### Table of electron affinity, band gap and surface energy for films that contain zinc

Listed below are 8 films that contain zinc with their electron affinity, band gap and surface energy. These are calculated values, obtained with r2SCAN in the unnamed plane-wave code.

| crystal | crystal structure | film | electron affinity (eV) | band gap (eV) | surface energy (J/m²) |
|---|---|---|---|---|---|
| Mg2ZnO3(11-20) | P-3m1 | 6.0 Å | 3.08 | 1.9 | 2.1 |
| MgZn2Cd2Te5(11-20) | R3m | 8.9 Å | 3.44 | 2.2 | 0.3 |
| ZnP2(100) | Pna2_1 | 13.8 Å | 3.52 | 1.7 | 0.6 |
| ZnCdTe2(11-20) | P3m1 | 13.3 Å | 3.56 | 1.9 | 0.2 |
| MgZn2Hg2Te5(100) | I-4m2 | 6.7 Å | 3.97 | 1.2 | 0.3 |
| ZnAlInO4(11-20) | R3m | 4.9 Å | 4.09 | 1.8 | 1.4 |
| MgZnSe2(10-10) | R-3m | 7.7 Å | 4.49 | 0.8 | 0.7 |
| ZnHgSe2(100) | Pna2_1 | 10.7 Å | 4.55 | 1.2 | 0.3 |

The electron affinity is largest for ZnHgSe2(100) and smallest for Mg2ZnO3(11-20), at 4.55 eV and 3.08 eV. Crystals with a larger band gap tend, on the whole, to have a smaller electron affinity. An exception can be seen in MgZn2Cd2Te5(11-20), whose band gap (2.2 eV) is larger than that of Mg2ZnO3(11-20) (1.9 eV), while its electron affinity (3.44 eV) is larger than that of Mg2ZnO3(11-20) (3.08 eV).